SevenNet 0.13.0 calculations with SevenNet-0+D3(BJ) give the Young's modulus, elastic constant C12, Debye temperature and elastic constant C11 listed here for 15 crystals of two elements.

```
crystal,structure,Young's modulus (GPa),C12 (GPa),elastic Debye temperature (K),C11 (GPa)
KBr,rock salt,24,3.49,187.93,40.87
KCl,rock salt,29,7.15,253.33,49.35
CdTe,wurtzite,23,36.15,123.85,49.99
HgTe,zinc blende,18,37.15,94.51,43.94
HgSe,zinc blende,22,45.39,107.94,53.44
CdSe,wurtzite,32,46.13,157.76,66.53
HgS,zinc blende,21,50.89,113.24,57.17
CdS,wurtzite,37,53.76,191.41,77.74
ZnSe,wurtzite,60,53.90,243.60,95.58
ZnSe,P6_3mc,60,54.64,243.75,97.05
InN,wurtzite,125,98.20,350.35,191.38
Sn3N4,P6_3/m,77,102.69,288.49,148.03
ZnO,wurtzite,101,122.64,375.78,189.20
GaN,wurtzite,226,145.70,559.73,317.21
AlN,wurtzite,260,155.64,846.13,349.69
```

The Debye temperature and the Young's modulus tend to rise together: a higher Debye temperature mostly comes with a higher Young's modulus. KCl does not fit this trend. Its Debye temperature is higher than that of CdS (253.33 K against 191.41 K), yet its Young's modulus is lower (29 GPa against 37 GPa). Down one group the Debye temperature falls steadily, as the series CdS 191.41 K, CdSe 157.76 K, CdTe 123.85 K shows.